Here we collect the band gap and maximum atomic spin moment of 9 crystals of space group P6_3/mmc. The values come from calculations with HSE06, run in VASP. A separate relaxation with PBE gave the crystal structures used here. The mean atomic mass comes from the chemical formula, not from the calculations.

| crystal | band gap (eV) | mean atomic mass (u) | max. spin moment of an atom (μB) |
|---|---|---|---|
| EuAgAs | 0.000 | 112 | 6.72 |
| CsMnI3 | 3.990 | 114 | 4.53 |
| KMnI3 | 3.744 | 95 | 4.51 |
| NdO | 0.000 | 80 | 3.11 |
| MnPbO3 | 2.689 | 62 | 2.98 |
| BaMnO3 | 2.877 | 48 | 2.98 |
| SrMnO3 | 2.697 | 38 | 2.96 |
| VHI | 0.000 | 60 | 2.64 |
| BaVSe3 | 0.000 | 85 | 1.89 |

EuAgAs has the largest maximum atomic spin moment in the table, 6.72 μB. BaVSe3 has the smallest, 1.89 μB. In most cases, a higher mean atomic mass comes with a larger maximum atomic spin moment.

BaVSe3 and BaMnO3 go against this trend. BaVSe3 has the higher mean atomic mass of the two, 85 u against 48 u. Yet its maximum atomic spin moment is smaller: 1.89 μB against 2.98 μB. EuAgAs and CsMnI3 match closely in mean atomic mass (112 u, 114 u). Yet the maximum atomic spin moment of EuAgAs is 6.72 μB, while that of CsMnI3 is 4.53 μB.